# Calculated band gap, electron affinity and ionisation energy for films with (010) faces

Here we report the band gap, electron affinity and ionisation energy for 12 films with (010) faces, all calculated with PBE+D3(BJ) using SIESTA 5.4.2. We take the crystal structures from relaxations carried out with PBEsol.

| crystal | crystal structure | film | band gap (eV) | electron affinity (eV) | ionisation energy (eV) |
|---|---|---|---|---|---|
| Si3GeO8(010) | Immm | 9.0 Å | 2.95 | 4.8 | 7.71 |
| CsPbBr3(010) | Pnma | 4.5 Å | 3.91 | 2.3 | 6.19 |
| Si2GeN4(010) | P2_1/m | 7.4 Å | 0.96 | 4.7 | 5.71 |
| MgZn2CdO4(010) | Cm | 5.0 Å | 1.71 | 3.9 | 5.63 |
| SiGeSnN4(010) | P2_1/m | 7.8 Å | 0.27 | 5.2 | 5.52 |
| ZnCdHg4Se6(010) | Cm | 12.8 Å | 0.79 | 4.7 | 5.47 |
| Al4AsP3(010) | Cm | 5.9 Å | 0.30 | 5.0 | 5.30 |
| GaIn4AsP4(010) | Cm | 4.1 Å | 1.77 | 3.5 | 5.22 |
| AlIn2P3(010) | Imm2 | 12.2 Å | 1.31 | 3.8 | 5.11 |
| LiAuTe4(010) | P2/c | 4.4 Å | 0.86 | 4.1 | 4.94 |
| AlGa2As3(010) | Cm | 18.1 Å | 0.96 | 4.0 | 4.91 |
| La2S2O(010) | Pnma | 6.1 Å | 2.03 | 2.6 | 4.67 |

As a rule, though not without exceptions, the electron affinity is smaller where the band gap is larger. The tendency does not hold for Si3GeO8(010) and AlIn2P3(010). Although Si3GeO8(010) has a larger band gap (2.95 eV, against 1.31 eV for AlIn2P3(010)), its electron affinity of 4.8 eV is larger than the 3.8 eV of AlIn2P3(010).